For 10 crystals of three elements, we calculated the bulk modulus, volume per atom and Young's modulus with PET-OMat-S, running UPET. Here is what came out.

```
crystal     structure  bulk modulus (GPa)  volume per atom (Å³)  Young's modulus (GPa)
Nb5CrGa2        P-4m2              142.44                16.683                  126.4
Th2GdFe9          R3m               91.84                15.587                   85.0
Ta3NiC4          Immm              294.76                10.421                  370.0
Al5GaIn2         Fmmm               48.41                19.797                   27.2
Co3Pt2Si10       R-3m              141.79                14.198                  125.4
ScTaB2         Pmn2_1              185.46                12.102                  374.5
ZnIn2S4          Ama2               32.22                25.035                   47.0
Ta3Si4Ge2          C2              170.83                15.272                  284.8
FePd6Pt          Cmcm              131.19                14.992                  143.8
LaNi3Sn2       P6/mmm              101.50                18.699                  117.7
```

- Of the crystals in the table, Ta3NiC4 has the highest bulk modulus, at 294.76 GPa, and ZnIn2S4 the lowest, at 32.22 GPa.
- On the whole, the Young's modulus follows the bulk modulus upward, although some crystals may not fit the trend.
- Compare Nb5CrGa2 with FePd6Pt. The bulk modulus is higher for Nb5CrGa2 (142.44 GPa against 131.19 GPa), but the Young's modulus of Nb5CrGa2 is lower (126.4 GPa against 143.8 GPa).